# Calculated net spin moment per atom, mean nearest-neighbour distance and formation energy for crystals that contain iron

I calculated the net spin moment per atom, mean nearest-neighbour distance and formation energy of 9 crystals that contain iron with PBEsol in VASP, and the table below lists the results. Unlike the other columns, the mean atomic mass needs no calculation, since the formula fixes it.

| crystal | structure | mean atomic mass (u) | net moment per atom (μB) | mean nearest-neighbour distance (Å) | formation energy (eV/atom) |
|---|---|---|---|---|---|
| FeCuSn2O6 | R3 | 45 | 0.50 | 2.012 | -1.308 |
| Fe5Ni2Pt3 | P4/mmm | 98 | 1.60 | 2.557 | -0.109 |
| Mn2FeSn | Ama2 | 71 | 1.29 | 2.482 | 0.064 |
| Fe5Co4Ni | R-3m | 57 | 2.10 | 2.409 | 0.004 |
| SrZrFe2O6 | Imm2 | 39 | 0.59 | 1.984 | -2.250 |
| MnFe3Co2 | P-3m1 | 57 | 2.07 | 2.418 | 0.056 |
| Fe2CoPd | P4mm | 69 | 1.88 | 2.491 | -0.004 |
| HfFeIr6 | Fm-3m | 173 | 0.31 | 2.725 | -0.345 |
| ScTaFeRu | P4mm | 96 | 0.02 | 2.650 | -0.411 |

Fe5Co4Ni has the largest net spin moment per atom in the table, 2.10 μB, and ScTaFeRu the smallest, 0.02 μB. I see the net spin moment per atom and the formation energy rising together in most cases: a crystal with a larger net spin moment per atom usually has a higher formation energy. Compare Fe5Co4Ni with Mn2FeSn: the first has the larger net spin moment per atom (2.10 μB against 1.29 μB) and still the lower formation energy (0.004 eV/atom against 0.064 eV/atom). SrZrFe2O6 and HfFeIr6 likewise break the pattern. Of the two, SrZrFe2O6 has the larger net spin moment per atom, 0.59 μB against 0.31 μB for HfFeIr6. Even so, the formation energy I obtained for SrZrFe2O6, -2.250 eV/atom, is lower than the -0.345 eV/atom of HfFeIr6. Mean net spin moment per atom: 2.02 μB over the 3 crystals that contain cobalt, 0.72 μB over the rest.